The following table contains calculated maximum gap near the Fermi level, substitution energy and change in volume per atom for 6 point defects in crystals that contain sulfur. All calculations used r2SCAN+SOC and were run in the unnamed plane-wave code.

| crystal | crystal structure | defect | max. gap near the Fermi level (eV) | substitution energy (eV) | change in volume (%) |
|---|---|---|---|---|---|
| Cu2HgGeS4 | Pmn2_1 | In-doped, cell of 32 atoms | 0.395 | −0.4 | 1.785 |
| Ag2S3 | Fdd2 | Cu-doped, cell of 30 atoms | 1.364 | −0.2 | −6.133 |
| Cu2ZnSnS4 | I-4 | Ta-doped, cell of 40 atoms | 0.298 | 1.7 | 1.939 |
| CdCu2GeS4 | Pmn2_1 | Bi-doped, cell of 32 atoms | 0.901 | 1.8 | 3.443 |
| BeAg2SiS4 | I-4 | B-doped, cell of 40 atoms | 2.729 | 2.0 | −2.163 |
| ZnS | P6_3mc | W-doped, cell of 32 atoms | 1.933 | 4.7 | 0.573 |

Crystals with a higher substitution energy generally also have a larger maximum gap near the Fermi level, although the trend is not without exceptions. Ta-doped Cu2ZnSnS4 and In-doped Cu2HgGeS4 depart from this trend: Ta-doped Cu2ZnSnS4 has the higher substitution energy (1.7 eV against −0.4 eV), yet its maximum gap near the Fermi level is smaller (0.298 eV against 0.395 eV). The defect energies correspond to neutral defects, referenced to the pure elements for any atoms added or removed.